# Calculated band gaps of crystals that contain indium

This page gives calculated band gaps for 15 crystals that contain indium. The calculations were done in VASP 6.6.1 at the HSEsol level. The crystal structures had been relaxed with PBE before these calculations. The mean atomic mass is simply derived from the formula, so it does not depend on the calculations.

```json
[
  {"crystal": "AlInAs2", "structure": "P-4m2", "band gap (eV)": 1.150, "mean atomic mass (u)": 72.91},
  {"crystal": "InF3", "structure": "ReO3 type", "band gap (eV)": 5.750, "mean atomic mass (u)": 42.95},
  {"crystal": "ZnIn6GeN8", "structure": "P3m1", "band gap (eV)": 0.560, "mean atomic mass (u)": 58.69},
  {"crystal": "GaInN2", "structure": "R3m", "band gap (eV)": 1.063, "mean atomic mass (u)": 53.14},
  {"crystal": "ScIn3O6", "structure": "P-3m1", "band gap (eV)": 2.308, "mean atomic mass (u)": 48.54},
  {"crystal": "GaInO3", "structure": "R32", "band gap (eV)": 2.918, "mean atomic mass (u)": 46.51},
  {"crystal": "Sc3InN4", "structure": "Pm-3m", "band gap (eV)": 1.445, "mean atomic mass (u)": 38.21},
  {"crystal": "GaIn2B3P3N3", "structure": "P31m", "band gap (eV)": 0.833, "mean atomic mass (u)": 38.89},
  {"crystal": "ScAlIn2N4", "structure": "P3m1", "band gap (eV)": 1.815, "mean atomic mass (u)": 44.70},
  {"crystal": "GaInSb2", "structure": "R3m", "band gap (eV)": 0.000, "mean atomic mass (u)": 107.02},
  {"crystal": "In4As3P", "structure": "Amm2", "band gap (eV)": 0.288, "mean atomic mass (u)": 89.38},
  {"crystal": "AlIn5N6", "structure": "R3", "band gap (eV)": 1.127, "mean atomic mass (u)": 57.09},
  {"crystal": "K2InAuBr6", "structure": "Fm-3m", "band gap (eV)": 0.000, "mean atomic mass (u)": 86.94},
  {"crystal": "InBiO2", "structure": "P6_3/mmc", "band gap (eV)": 0.000, "mean atomic mass (u)": 88.95},
  {"crystal": "Y2GaInN4", "structure": "P-42m", "band gap (eV)": 1.527, "mean atomic mass (u)": 52.30}
]
```

On the whole, the band gap and the mean atomic mass move in opposite directions: a larger band gap tends to come with a lower mean atomic mass. The trend breaks for Y2GaInN4 and GaIn2B3P3N3. Y2GaInN4 has a band gap of 1.527 eV and GaIn2B3P3N3 one of 0.833 eV, yet the mean atomic mass is 52.30 u for Y2GaInN4 and 38.89 u for GaIn2B3P3N3, so higher for Y2GaInN4.